### Table: mean nearest-neighbour distance and density of crystals of space group Ia-3

This table covers 6 crystals of space group Ia-3. It shows mean nearest-neighbour distance and density. These were computed with CHGNet 0.3.0, using the chgnet package. The mean atomic mass does not depend on the method. It follows from the formula.

```
crystal  mean atomic mass (u)  mean nearest-neighbour distance (Å)  density (g/cm³)
Gd2O3                    72.5                                 2.30              7.5
Si                       28.1                                 2.28              2.5
In2O3                    55.5                                 2.17              6.8
Sc2O3                    27.6                                 2.10              3.8
Ga2O3                    37.5                                 1.96              6.0
C                        12.0                                 1.44              3.6
```

The mean nearest-neighbour distance ranges from 1.44 Å for C to 2.30 Å for Gd2O3. Mean nearest-neighbour distance and mean atomic mass tend to go together. Where the mean nearest-neighbour distance is larger, the mean atomic mass is usually higher too. Compare Si with In2O3. Si has the larger mean nearest-neighbour distance: 2.28 Å against 2.17 Å. Its mean atomic mass is lower, though: 28.1 u against 55.5 u. Compare Gd2O3 and Si. The mean nearest-neighbour distance is almost equal (2.30 Å, 2.28 Å). The mean atomic mass is not (72.5 u, 28.1 u).